# A table of point defects in crystals that contain zirconium with their gap between filled and empty levels and maximum atomic spin moment

In the table, 10 point defects in crystals that contain zirconium appear with their gap between filled and empty levels and maximum atomic spin moment. Each value was calculated with LDA in GPAW. The calculations started from structures that had been relaxed with r2SCAN.

| crystal | crystal structure | defect | gap between filled and empty levels (eV) | max. spin moment of an atom (μB) |
|---|---|---|---|---|
| ZrTiPb2O6 | Pmm2 | 8.33% F | 0.00 | 0.54 |
| BaZrO3 | I4/mcm | 16.7% N | 0.00 | 0.28 |
| ZrO2 | Pca2_1 | 12.5% N | 0.40 | 0.27 |
| Zr3HfO8 | Pmm2 | 12.5% N | 0.54 | 0.27 |
| MgZrTiO5 | Amm2 | 10% N | 0.10 | 0.26 |
| Zr2HfTiO8 | Cmmm | P-doped, cell of 24 atoms | 0.19 | 0.26 |
| Sr2ZrTiO6 | I4/m | 16.7% N | 0.00 | 0.26 |
| Zr3TiO8 | I-42m | Bi-doped, cell of 24 atoms | 0.00 | 0.15 |
| ZrPtSe2S2 | – | 8.33% I, sheet | 0.07 | 0.15 |
| Zr3Ge3N8 | C2 | Ga-doped, cell of 28 atoms | 0.00 | 0.07 |

We found no clear connection between maximum atomic spin moment and gap between filled and empty levels among these crystals.